# Calculated maximum atomic spin moment and formation energy of crystals that contain iron

The table covers 7 crystals that contain iron. Its columns give the maximum atomic spin moment and formation energy. Every value comes from a calculation with SCAN in GPAW.

```
crystal,structure,max. spin moment of an atom (μB),formation energy (eV/atom)
FeRh,CsCl type,3.38,-0.295
FePd,CsCl type,3.26,-0.101
FePt,CsCl type,3.24,-0.291
FeNi,CsCl type,3.09,-0.015
Fe6SiGe2,P-62m,2.54,-0.183
Fe6SiSn2,P-62m,2.53,0.048
Fe6SiGeSn,P-6,2.53,-0.061
```

In most pairs of crystals, the one with the higher formation energy has the smaller maximum atomic spin moment. Check FePd and FePt for yourself. FePd has the higher formation energy (−0.101 eV/atom, against −0.291 eV/atom for FePt), yet its maximum atomic spin moment (3.26 μB) is larger than that of FePt (3.24 μB). The formation energy falls steadily down the group: FeNi −0.015 eV/atom, FePd −0.101 eV/atom, FePt −0.291 eV/atom.